Below are minimum direct gap and ionisation energy of 13 films that contain oxygen, calculated with LDA using VASP. Before these calculations, all structures had been relaxed with PBE.

```
crystal        crystal structure                   film  minimum direct gap (eV)  ionisation energy (eV)
Al2O3(100)                  C2/m                 17.4 Å                    4.320                    7.17
LaNbO4(001)               I4_1/a                 11.7 Å                    3.886                    7.22
LiNbO3(10-11)                  –  9 Å, O at the surface                    3.609                    7.64
MgSiO3(11-20)                R3c                  9.8 Å                    3.284                    6.86
ZrHfO4(001)               P2_1/c                  8.1 Å                    3.201                    6.67
TiO2(100)               P4_2/mnm                  4.6 Å                    3.093                    8.30
AlGaO3(100)                 C2/m                  6.0 Å                    2.994                    7.53
Na4ZrCO6(100)                 C2                  4.7 Å                    2.793                    4.45
ZrO2(010)                 P2_1/c                  5.2 Å                    2.260                    4.22
NbVO5(010)                    Cm                  3.7 Å                    2.189                    7.20
GeO2(110)                 rutile                  9.5 Å                    1.143                    7.98
ZrSO(100)                 P4/nmm                 19.9 Å                    0.998                    6.10
GeSnO4(010)                 Cmmm                 10.0 Å                    0.821                    7.51
```

Sorting the table by minimum direct gap leaves the ionisation energy without any clear pattern. The ionisation energy is highest for TiO2(100) and lowest for ZrO2(010), at 8.30 eV and 4.22 eV respectively.